## A table of Young's modulus, minimum optical phonon frequency and density for crystals of two elements

This table brings together 7 crystals of two elements and their Young's modulus, minimum optical phonon frequency and density. The numbers come from PET-OMat-S+D3(BJ) calculations run in UPET.

\begin{tabular}{lrrrr}
\hline
crystal & structure & Young's modulus (GPa) & min. optical phonon at Γ (cm⁻¹) & density (g/cm³) \\
\hline
Bi2Se3 & R-3m & 50.0 & 41.5 & 7.67 \\
Sn3N4 & I-43d & 81.6 & 69.0 & 6.62 \\
InTe & R3m & 33.2 & 35.6 & 5.71 \\
MgTe2 & Pa-3 & 65.0 & 58.6 & 5.45 \\
InS & C2/m & 42.8 & 44.7 & 5.43 \\
ZnSe & wurtzite & 71.3 & 50.5 & 5.28 \\
CdS & wurtzite & 43.6 & 40.4 & 4.76 \\
\hline
\end{tabular}

Of all the crystals in the table, Sn3N4 has the highest Young's modulus at 81.6 GPa, while InTe has the lowest Young's modulus at 33.2 GPa. A higher minimum optical phonon frequency mostly goes with a higher Young's modulus here, although the trend is not strict. Not every crystal fits, though. MgTe2 has a higher minimum optical phonon frequency than ZnSe (58.6 cm⁻¹ against 50.5 cm⁻¹), yet a lower Young's modulus (65.0 GPa against 71.3 GPa).